Table below has 16 crystals that contain antimony. Columns: maximum zone-centre phonon frequency without LO shift and elastic constant C13. All values calculated with SevenNet-l3i5+D3(BJ) in SevenNet.

```
crystal           max. phonon at Γ, no LO shift (cm⁻¹)  C13 (GPa)
BiSbTe2Se (R3m)                                  167.3      26.87
BiSbTeSe2 (R3m)                                  179.8      24.49
BiSbTeSe2 (R-3m)                                 185.3      23.40
BiSbSe3 (R3m)                                    188.9      28.51
GaInSb2 (P3m1)                                   191.1      28.01
Sb2Te2S (R3m)                                    224.8      41.01
AlSbTeSe2 (R3m)                                  284.5      24.75
BiSb3S6 (R3m)                                    287.6      34.05
Mg2SbI (R3m)                                     293.1      16.45
Sr4Sb2O (I4/mmm)                                 307.1      25.48
AlGaSbAs (R3m)                                   311.9      39.84
AgSbO2 (P4mm)                                    529.6      42.82
Y3SbO6 (R3)                                      578.0      62.70
Sc3SbO6 (R3)                                     606.3      75.55
Li2SbOF5 (P3_1)                                  844.3      33.83
NaLiNbSbO6 (R3)                                  845.0      98.88
```

Maximum zone-centre phonon frequency without LO shift runs from 167.3 cm⁻¹ for BiSbTe2Se up to 845.0 cm⁻¹ for NaLiNbSbO6. Elastic constant C13 and maximum zone-centre phonon frequency without LO shift tend to rise together here. There are exceptions. BiSbTe2Se is an exception with respect to Mg2SbI. Its elastic constant C13 is higher (26.87 GPa against 16.45 GPa), but its maximum zone-centre phonon frequency without LO shift is lower (167.3 cm⁻¹ against 293.1 cm⁻¹). Another exception: Sb2Te2S against Sr4Sb2O. The elastic constant C13 of Sb2Te2S is higher, 41.01 GPa against 25.48 GPa. Its maximum zone-centre phonon frequency without LO shift is still lower, 224.8 cm⁻¹ against 307.1 cm⁻¹.

A calculation like this does not prove a crystal can be made. Some entries here are paper crystals only.